# Density of states near the Fermi level, maximum atomic spin moment and work function of single layers

The following values of density of states near the Fermi level, maximum atomic spin moment and work function were obtained by calculation for 11 single layers. All calculations used LDA as implemented in VASP 6.6.1. Structural relaxation had been carried out earlier with PBE+D3(BJ), not with the method of these calculations.

| crystal | DOS within 0.2 eV of the Fermi level (states/eV per atom) | max. spin moment of an atom (μB) | work function (eV) |
|---|---|---|---|
| VSe2 | 0.838 | 0.1 | 5.31 |
| VTe2 | 0.865 | 0.2 | 4.88 |
| VSnSeS3 | 0.533 | 0.4 | 5.83 |
| HfVS4 | 0.593 | 0.8 | 5.97 |
| CoO2 | 0.798 | 0.8 | 8.02 |
| TiBr3 | 0.758 | 0.9 | 5.16 |
| HfVSe4 | 0.565 | 0.9 | 5.53 |
| Fe2TeS | 0.743 | 1.5 | 4.60 |
| VCl3 | 0.993 | 1.8 | 5.90 |
| MnS2 | 0.464 | 2.6 | 6.00 |
| CrWGe2Te6 | 0.841 | 2.9 | 4.76 |

Of all entries, CrWGe2Te6 has the largest maximum atomic spin moment (2.9 μB) and VSe2 the smallest (0.1 μB). The values of the maximum atomic spin moment and of the work function appear unrelated in this table. Of the crystals listed, 6 contain vanadium. Their mean maximum atomic spin moment is 0.7 μB, while that of the others is 1.7 μB.